# Calculated volume per atom and formation energy of crystals of space group P6_3/mmc

The table lists volume per atom and formation energy for 18 crystals of space group P6_3/mmc, calculated with r2SCAN+D3(BJ) in VASP 6.6.1. The calculations do not produce the mean atomic mass. The formula determines it.

<table>
<tr><th>crystal</th><th>mean atomic mass (u)</th><th>volume per atom (Å³)</th><th>formation energy (eV/atom)</th></tr>
<tr><td>SnC</td><td>65</td><td>22.814</td><td>1.28</td></tr>
<tr><td>SiC</td><td>20</td><td>16.136</td><td>0.21</td></tr>
<tr><td>GeS2</td><td>46</td><td>18.592</td><td>0.04</td></tr>
<tr><td>BiS2</td><td>91</td><td>24.065</td><td>0.00</td></tr>
<tr><td>RuS2</td><td>55</td><td>17.699</td><td>−0.28</td></tr>
<tr><td>Mg2SbTe2</td><td>85</td><td>27.947</td><td>−0.34</td></tr>
<tr><td>GaInSe3</td><td>84</td><td>24.528</td><td>−0.51</td></tr>
<tr><td>MoN</td><td>55</td><td>9.931</td><td>−0.59</td></tr>
<tr><td>WSe2</td><td>114</td><td>20.542</td><td>−0.61</td></tr>
<tr><td>Mg2SbS2</td><td>47</td><td>23.942</td><td>−0.67</td></tr>
<tr><td>GaInS3</td><td>56</td><td>20.878</td><td>−0.72</td></tr>
<tr><td>MoSe2</td><td>85</td><td>20.464</td><td>−0.75</td></tr>
<tr><td>TaSe2</td><td>113</td><td>22.284</td><td>−0.92</td></tr>
<tr><td>MoS2</td><td>53</td><td>17.859</td><td>−1.06</td></tr>
<tr><td>LaTe2</td><td>131</td><td>37.690</td><td>−1.25</td></tr>
<tr><td>NbS2</td><td>52</td><td>19.092</td><td>−1.27</td></tr>
<tr><td>TiS2</td><td>37</td><td>19.236</td><td>−1.41</td></tr>
<tr><td>GaInO3</td><td>47</td><td>11.491</td><td>−2.04</td></tr>
</table>

In this set, volumes per atom do not follow formation energies in any clear way. The formation energy ranges from −2.04 eV/atom for GaInO3 to 1.28 eV/atom for SnC.